The mean nearest-neighbour distance, shear modulus and transverse speed of sound of crystals of four elements

The table below lists the mean nearest-neighbour distance, shear modulus and transverse speed of sound of 10 crystals of four elements, all calculated with MACE-MPA-0 in MACE 0.3.16.

| crystal | mean nearest-neighbour distance (Å) | shear modulus (GPa) | transverse speed of sound (km/s) |
|---|---|---|---|
| Hf2SiGeO8 (Pmmm) | 1.9260 | 105.0 | 3.76 |
| TiTaWN3 (P-62m) | 2.0467 | 73.0 | 2.46 |
| Hf2TiNbO8 (I-4m2) | 2.1598 | 71.8 | 2.95 |
| SrCo2AsP (P4/mmm) | 2.4394 | 36.0 | 2.47 |
| La3Rh3SnSb2 (Amm2) | 2.9254 | 33.9 | 1.98 |
| MgZn2CuO4 (Cm) | 1.9795 | 32.9 | 2.62 |
| La4Mn3RuSi4 (Pmm2) | 2.6525 | 25.3 | 2.04 |
| Sn4Te2SeS5 (Cm) | 2.6759 | 18.8 | 1.95 |
| SrZn2SbAs (P3m1) | 2.7488 | 18.4 | 1.84 |
| CdSiTeC (P3m1) | 2.1223 | 12.4 | 1.54 |

A higher transverse speed of sound tends to go with a higher shear modulus in this table. One pair that breaks the pattern is MgZn2CuO4 and TiTaWN3. Although MgZn2CuO4 has a higher transverse speed of sound (2.62 km/s, compared with 2.46 km/s for TiTaWN3), its shear modulus is lower (32.9 GPa, compared with 73.0 GPa).

Calculations of this kind cannot tell us whether all of these crystals can actually be made, and some of them exist only on paper.